Table: distance to the site's neighbours and change in volume per atom of point defects in crystals that contain oxygen

For 8 point defects in crystals that contain oxygen, the distance to the site's neighbours and change in volume per atom were calculated with r2SCAN in the unnamed code. The results are given below.

```
crystal,crystal structure,defect,mean distance to neighbours (Å),change in volume (%)
MgBi2O6,P4_2/mnm,6.25% As,1.876,-1.7
La4MgS6O,P6_3mc,"Cu-doped, cell of 48 atoms",2.722,-0.3
LaAlO3,R-3c,"Zn-doped, cell of 70 atoms",2.004,1.0
WO3,P6/mmm,"Ag-doped, cell of 24 atoms",1.990,1.0
Sc2SeO2,I4/mmm,"I-doped, cell of 25 atoms",3.395,2.2
Pb3O4,Pbam,"Ga-doped, cell of 28 atoms",2.320,2.3
NaLiTaNbO6,R3,"Pb-doped, cell of 40 atoms",2.558,4.5
Fe2O3,R-3c,"Ti-doped, cell of 40 atoms",1.981,12.6
```

Of the crystals in the table, I-doped Sc2SeO2 has the largest distance to the site's neighbours, at 3.395 Å, and MgBi2O6 with 6.25% As has the smallest distance to the site's neighbours, at 1.876 Å. Sorting by change in volume per atom does not produce any recognizable order in the distance to the site's neighbours.